A look at gap between filled and empty levels and distance to the site's neighbours in antimony-doped crystals that contain phosphorus

Here are 8 antimony-doped crystals that contain phosphorus with their gap between filled and empty levels and distance to the site's neighbours. Every value comes from a PBEsol calculation run in the unnamed code.

| crystal | crystal structure | defect | gap between filled and empty levels (eV) | mean distance to neighbours (Å) |
|---|---|---|---|---|
| CdSiP2 | I-42d | Sb-doped, cell of 32 atoms | 0.0 | 2.566 |
| AlSiP3 | Pnma | Sb-doped, cell of 40 atoms | 0.0 | 2.528 |
| Ca3Zn2Cu2P4 | P-3m1 | Sb-doped, cell of 33 atoms | 0.0 | 2.492 |
| FePI | Pmn2_1 | Sb-doped, cell of 24 atoms | 0.2 | 2.478 |
| BP | wurtzite | Sb-doped, cell of 72 atoms | 0.8 | 2.156 |
| ZnP2 | Pna2_1 | Sb-doped, cell of 24 atoms | 1.0 | 2.520 |
| Zn2PN3 | Cmc2_1 | Sb-doped, cell of 36 atoms | 1.3 | 2.306 |
| Mg2PN3 | Cmc2_1 | Sb-doped, cell of 72 atoms | 3.0 | 1.949 |

The gap between filled and empty levels generally moves against the distance to the site's neighbours. Crystals with a larger distance to the site's neighbours mostly show a smaller gap between filled and empty levels, even if not all of them do. The trend does not hold for Sb-doped ZnP2 and Sb-doped FePI. With 2.520 Å against 2.478 Å, Sb-doped ZnP2 is the one whose distance to the site's neighbours is larger, but its gap between filled and empty levels is larger (1.0 eV against 0.2 eV).